We look at 6 crystals that contain aluminium in this table. The band gap, effective electron mass and effective hole mass were calculated with PW91, using Quantum ESPRESSO 7.5. The crystal structures were relaxed beforehand with a different method, PBE. The column for mean atomic mass needs no calculation. The formula gives it directly.

| crystal | structure | band gap (eV) | electron mass (mₑ) | mean atomic mass (u) | hole mass (mₑ) |
|---|---|---|---|---|---|
| Lu2AlGaIn2N6 | Pm | 1.350 | 0.160 | 63 | 0.7 |
| AlAgSeS | Cc | 1.417 | 0.167 | 61 | 0.5 |
| Al4BiSb3 | P-4m2 | 0.708 | 0.046 | 85 | 0.1 |
| Al2In2SbAsP2 | Pmm2 | 0.490 | 0.068 | 68 | 0.1 |
| LaScAl2O6 | P-3m1 | 3.542 | 0.420 | 33 | 1.8 |
| Al2SbAs | R3m | 0.370 | 0.084 | 63 | 0.2 |

Crystals with a higher mean atomic mass tend to have a smaller effective electron mass. Of all crystals here, LaScAl2O6 has the largest effective electron mass: 0.420 mₑ. Al4BiSb3 has the smallest effective electron mass: 0.046 mₑ. The mean effective electron mass is 0.066 mₑ for the 3 crystals that contain antimony. It is 0.249 mₑ for all the others.